For 6 films with (110) faces that contain nickel, the net spin moment per atom and density of states near the Fermi level were calculated with LDA in VASP. The results are given below. The crystal structures were relaxed with PBE before these calculations.

| crystal | crystal structure | film | net moment per atom (μB) | DOS within 0.2 eV of the Fermi level (states/eV per atom) |
|---|---|---|---|---|
| Fe2NiRu(110) | P4/mmm | 8.4 Å | 1.560 | 1.7 |
| FeCoNi2B2(110) | Fmm2 | 7.3 Å | 0.550 | 1.0 |
| Al2CoNi(110) | P4/mmm | 10.2 Å | 0.000 | 0.6 |
| MnCo2Ni(110) | Pmm2 | 8.2 Å | 1.681 | 1.6 |
| Co3Ni2Si5(110) | – | 10 Å, Ni at the surface | 0.039 | 0.8 |
| CoNiSi2(110) | Pmm2 | 6.6 Å | 0.000 | 0.6 |

The density of states near the Fermi level mostly increases along with the net spin moment per atom, with some exceptions. One exception is MnCo2Ni(110) compared with Fe2NiRu(110). Its net spin moment per atom of 1.681 μB exceeds the 1.560 μB of Fe2NiRu(110), while its density of states near the Fermi level of 1.6 states/eV per atom is lower than the 1.7 states/eV per atom of Fe2NiRu(110).